Calculations with r2SCAN in GPAW supply the density of states near the Fermi level and work function of the 6 films with (001) faces that contain copper gathered in the following table. All structures had first been relaxed with PBEsol.

```
crystal        crystal structure                     film  DOS within 0.2 eV of the Fermi level (states/eV per atom)  work function (eV)
MgAl2Cu(001)                Cmcm                    7.0 Å                                                        0.4                4.02
AlCu3Sn(001)                   –   8 Å, Sn at the surface                                                        0.3                4.44
Al2Cu3(001)                    –  10 Å, Al at the surface                                                        0.3                4.46
CuAuSn(001)                    –  13 Å, Sn at the surface                                                        0.4                4.62
AlCu2Ru2(001)                  –   7 Å, Cu at the surface                                                        1.0                4.74
CuSe2(001)                  Pa-3                    6.0 Å                                                        0.8                5.36
```

Broadly, the density of states near the Fermi level and the work function move in the same direction: the higher the one, the larger the other, with some exceptions. An exception appears with MgAl2Cu(001) and Al2Cu3(001). Although MgAl2Cu(001) has the higher density of states near the Fermi level (0.4 states/eV per atom against 0.3 states/eV per atom), its work function of 4.02 eV is smaller than the 4.46 eV of Al2Cu3(001).